We calculated the minimum direct gap and formation energy of 7 crystals of space group R3m with rev-vdW-DF2, using Quantum ESPRESSO 7.5, and list them in the following table. The mean atomic mass was obtained from the formula of each crystal, not calculated.

```
crystal     minimum direct gap (eV)  formation energy (eV/atom)  mean atomic mass (u)
Ge4SnTe4Se                     0.60                       -0.18                   100
HgPbSeS                        0.70                       -0.24                   130
W4TeS7                         1.51                       -0.83                    91
WSe2                           1.61                       -0.55                   114
MgPbSeS                        1.65                       -0.88                    86
Ga2PCl                         1.66                       -0.39                    51
NaScH2F2                       3.31                       -1.97                    18
```

The formation energy is usually lower where the minimum direct gap is larger. Ga2PCl runs against this trend: its minimum direct gap is larger than that of W4TeS7 (1.66 eV against 1.51 eV), yet its formation energy is higher (-0.39 eV/atom against -0.83 eV/atom). Ge4SnTe4Se has the highest formation energy (-0.18 eV/atom) and NaScH2F2 the lowest formation energy (-1.97 eV/atom). Grouping the crystals by whether they contain selenium gives a mean formation energy of -0.46 eV/atom for the 4 that do and -1.06 eV/atom for the others.